# Calculated maximum gap near the Fermi level and defect formation energy for point defects in crystals that contain selenium

The table holds the maximum gap near the Fermi level and defect formation energy of 9 point defects in crystals that contain selenium. All values are my own calculations with r2SCAN+D3(BJ), run in VASP 6.6.1.

```
crystal	crystal structure	defect	max. gap near the Fermi level (eV)	defect formation energy (eV)
Pt2SnSe3S3	P3m1	Sn interstitial, cell of 37 atoms	0.291	1.3
Sb6Te7Se2	C2/m	Sb vacancy (site 2 of 2), cell of 29 atoms	0.313	1.5
Bi3Sb3Te5Se4	Cm	Bi-on-Te antisite (next to 1 Bi and 2 Sb), cell of 30 atoms	0.320	0.7
Hf2Sn2Se5S3	P3m1	Hf interstitial, cell of 37 atoms	0.539	-2.1
GaInSe2	P3m1	Se vacancy (site 4 of 4), cell of 31 atoms	0.623	2.4
Sn4SeS7	Cm	S vacancy (site 3 of 7), cell of 23 atoms	0.745	2.1
Hf3Se5S	P3m1	S-on-Se antisite (site 3 of 5), cell of 36 atoms	0.795	-0.5
MoSeS	Pnma	Se-on-S antisite, cell of 24 atoms	0.995	0.5
Bi2SeO5	Aem2	O vacancy (site 5 of 6), cell of 31 atoms	2.038	2.6
```

As far as I can tell, the maximum gap near the Fermi level and the defect formation energy vary independently in this table. For the 5 entries that contain sulfur, the mean defect formation energy comes to 0.3 eV, compared with 1.8 eV for all others.

The defect energies are for neutral defects, with atoms exchanged with the pure elements.